# A look at band gap, elastic constant C12 and Young's modulus in crystals of space group P-43m

For 11 crystals of space group P-43m, we calculated the band gap, elastic constant C12 and Young's modulus. The calculations used LDA and were carried out in CP2K. The mean atomic mass needs no simulation. Each formula determines it.

\begin{tabular}{lrrrr}
\hline
crystal & band gap (eV) & C12 (GPa) & mean atomic mass (u) & Young's modulus (GPa) \\
\hline
Rb4TiSe4 & 2.114 & 11 & 78.4 & 22.30 \\
Cs4TiSe4 & 2.095 & 10 & 99.5 & 20.19 \\
Si3C5 & 1.381 & 143 & 18.0 & 542.90 \\
Cd3HgS4 & 0.458 & 58 & 83.3 & 48.79 \\
Si5Ge3 & 0.421 & 57 & 44.8 & 153.48 \\
GaB3P4 & 0.336 & 79 & 28.3 & 277.48 \\
Ge7C & 0.000 & 58 & 65.1 & 148.78 \\
In4SbP3 & 0.000 & 49 & 84.2 & 74.63 \\
In4As3P & 0.000 & 50 & 89.4 & 74.96 \\
Si5C3 & 0.000 & 109 & 22.1 & 306.99 \\
Ga4Sb3P & 0.000 & 44 & 84.4 & 93.16 \\
\hline
\end{tabular}

Of all the crystals here, Si3C5 has the highest Young's modulus, at 542.90 GPa. Cs4TiSe4 has the lowest, at 20.19 GPa. The Young's modulus and the elastic constant C12 mostly move together. A higher Young's modulus usually comes with a higher elastic constant C12. Ga4Sb3P and Cd3HgS4 break the pattern. The Young's modulus of Ga4Sb3P, 93.16 GPa, is higher than the 48.79 GPa of Cd3HgS4. Even so, its elastic constant C12 is lower: 44 GPa against 58 GPa. Split the table in two. The 3 crystals that contain silicon average 334.46 GPa in Young's modulus, and the remaining ones average 95.04 GPa. LDA tends to underestimate band gaps compared with measurements.